Table of elastic constant C33 and volume per atom for crystals that contain niobium

Below are 17 crystals that contain niobium. For each one the elastic constant C33 and volume per atom were calculated with SevenNet-l3i5, using SevenNet.

```
crystal         structure  C33 (GPa)  volume per atom (Å³)
TiNb2CN2            P-6m2      623.7                  11.2
HfNbCN               P3m1      521.7                  11.7
Ta2Nb2CN3           P-6m2      477.4                  11.2
NbAlN2                P-6      460.6                  11.0
NbMoB4             P6/mmm      409.8                   9.1
NbSi7C8              P3m1      402.4                  10.9
TaNb3Co8              R3m      326.8                  12.8
Nb2W3                R-3m      326.1                  16.8
Ti3Nb3Al2C4          P3m1      274.8                  13.2
Sr2NbRuO6          P4/mmm      272.6                  13.2
Ti2NbP2C             P3m1      248.2                  13.8
Li2NbSbO6             R-3      235.9                  11.0
TiNbAl5Co          P4/mmm      170.5                  15.3
TaNb3In2Ge4Sb2       I4mm      148.9                  19.4
Sc2TaNbFe2Ru2        P4mm      141.6                  15.5
Li2Nb2S3O3             R3      126.0                  15.2
Li2NbSbS6             R-3       58.4                  20.1
```

There is a trend. A larger volume per atom tends to go with a lower elastic constant C33. The trend has exceptions. One is TaNb3Co8. Its volume per atom is 12.8 Å³, above the 11.0 Å³ of Li2NbSbO6. But its elastic constant C33, 326.8 GPa, is higher than the 235.9 GPa of Li2NbSbO6. Likewise, TiNb2CN2 does not follow the trend when set beside NbMoB4. It has a larger volume per atom (11.2 Å³ against 9.1 Å³). Yet its elastic constant C33 is higher (623.7 GPa against 409.8 GPa). The volume per atom ranges from 9.1 Å³ for NbMoB4 to 20.1 Å³ for Li2NbSbS6. The volume per atom of Ta2Nb2CN3 is 11.2 Å³, close to the 11.0 Å³ of Li2NbSbO6. The elastic constant C33, however, is 477.4 GPa for Ta2Nb2CN3 and 235.9 GPa for Li2NbSbO6.